All values in the table below are results of calculations with r2SCAN in the unnamed code. They give the electron affinity, band gap and surface energy relative to the bulk and H2 of 9 films with (11-20) faces that contain germanium.

```
crystal          crystal structure              film  electron affinity (eV)  band gap (eV)  surface energy against bulk and H2 (J/m²)
Si2Ge3Sn(11-20)               P3m1   6.1 Å, H-capped                   3.126           1.71                                      0.208
Si3Ge(11-20)                  P3m1  15.6 Å, H-capped                   3.434           1.10                                      0.194
Ge2Sn(11-20)                  P3m1   8.5 Å, H-capped                   3.592           1.00                                      0.349
SiGe3Sn2(11-20)               P3m1   4.2 Å, H-capped                   3.050           2.03                                      0.289
GeSn(11-20)                   P3m1   8.6 Å, H-capped                   3.825           0.76                                      0.300
SiGe(11-20)               wurtzite   9.9 Å, H-capped                   3.132           1.59                                      0.244
GeSn3(11-20)                  P3m1   4.5 Å, H-capped                   2.926           2.53                                      0.410
Si2GeSn(11-20)                P3m1   4.1 Å, H-capped                   2.534           3.08                                      0.207
Ge3Sn(11-20)                  P3m1   6.2 Å, H-capped                   3.084           2.02                                      0.321
```

Without exception, the order of the crystals by electron affinity is the reverse of their order by band gap. Of all crystals listed, GeSn(11-20) has the largest electron affinity (3.825 eV) and Si2GeSn(11-20) the smallest (2.534 eV).